Listed below are 14 crystals of three elements together with their Fermi velocity and density of states near the Fermi level. Each value comes from a calculation with revPBE in PySCF 2.15.1. The calculations were performed on crystal structures previously relaxed with PBEsol.

```
crystal                mean Fermi velocity (×10⁵ m/s)  DOS within 0.2 eV of the Fermi level (states/eV per atom)
Ti2NiIr (Heusler)                                 3.1                                                       0.97
CrMoN2 (P-3m1)                                    4.5                                                       0.65
WMoN2 (P-3m1)                                     7.4                                                       0.43
HfMoN2 (P-3m1)                                    3.9                                                       0.27
Y2NiIr (Heusler)                                  5.9                                                       0.55
ZnCuO2 (P3m1)                                     2.3                                                       0.63
CoMoSi (half-Heusler)                             1.9                                                       1.23
TbZn2Ga (Heusler)                                 2.4                                                       1.28
ZrNbN2 (Pmm2)                                     3.4                                                       0.52
Lu2NiIr (Heusler)                                 6.4                                                       0.49
NbRuN2 (Pmm2)                                     3.5                                                       0.50
HfCoSi (half-Heusler)                             1.9                                                       1.34
ZrMoN2 (P-3m1)                                    3.6                                                       0.31
CoSiGe (half-Heusler)                             6.5                                                       0.43
```

At the upper end of the density of states near the Fermi level values is HfCoSi, with 1.34 states/eV per atom. At the lower end is HfMoN2, with 0.27 states/eV per atom. The Fermi velocity and the density of states near the Fermi level mostly move in opposite directions. A crystal with a higher Fermi velocity usually has a lower density of states near the Fermi level. Compare CrMoN2 and ZrNbN2: the Fermi velocity is higher for CrMoN2 (4.5 ×10⁵ m/s as opposed to 3.4 ×10⁵ m/s), yet the density of states near the Fermi level of CrMoN2 is higher, at 0.65 states/eV per atom against 0.52 states/eV per atom. Averaged over the 6 crystals that contain nitrogen, the density of states near the Fermi level is 0.45 states/eV per atom, compared with 0.86 states/eV per atom for the rest.